# Mean nearest-neighbour distance, minimum direct gap, energy above the bulk and layer spacing for sheets that contain selenium

Each row holds one of 13 sheets that contain selenium. The columns give the mean nearest-neighbour distance, minimum direct gap, energy above the bulk and layer spacing, calculated with PBEsol+D3 in SIESTA.

| crystal | form | mean nearest-neighbour distance (Å) | minimum direct gap (eV) | energy above the bulk (J/m²) | layer spacing (Å) |
|---|---|---|---|---|---|
| Al2SeS | 2 layers | 2.39 | 2.448 | 0.3 | 7.9731 |
| Ga4SeS3 | 2 layers | 2.36 | 1.988 | 0.4 | 7.6646 |
| In4Se3S | 2 layers | 2.61 | 1.256 | 0.4 | 8.2670 |
| In3Se2S | 2 layers | 2.59 | 1.251 | 0.4 | 8.0914 |
| SnSe2 | 3 layers | 2.74 | 0.925 | 0.4 | 5.9046 |
| In2TeSe | 2 layers | 2.74 | 0.921 | 0.4 | 8.4868 |
| InSe | 3 layers | 2.65 | 0.902 | 0.4 | 8.2431 |
| Sb2Se3 | 2 layers | 2.71 | 0.855 | 0.7 | 5.8929 |
| ZnSnSe2 | 2 layers | 2.56 | 0.795 | 0.6 | 7.6304 |
| Ga2TeSe | 3 layers | 2.50 | 0.648 | 0.4 | 8.0309 |
| ZnBi2Se4 | 2 layers | 2.77 | 0.528 | 0.5 | 12.2835 |
| Bi2Sb2Te3Se3 | 2 layers | 2.91 | 0.509 | 0.5 | 9.6805 |
| BiSbSe3 | 2 layers | 2.87 | 0.416 | 0.6 | 9.2810 |

The largest minimum direct gap in the table belongs to Al2SeS, at 2.448 eV. The smallest belongs to BiSbSe3, at 0.416 eV. The minimum direct gap mostly falls as the energy above the bulk rises. Crystals with a higher energy above the bulk usually show a smaller minimum direct gap.

Against the trend, the minimum direct gap of Sb2Se3 is larger than that of Bi2Sb2Te3Se3, at 0.855 eV against 0.509 eV. This holds although the energy above the bulk of Sb2Se3 is higher, at 0.7 J/m² against 0.5 J/m². For the 4 crystals that contain sulfur, the minimum direct gap averages 1.736 eV. For all others it averages 0.722 eV.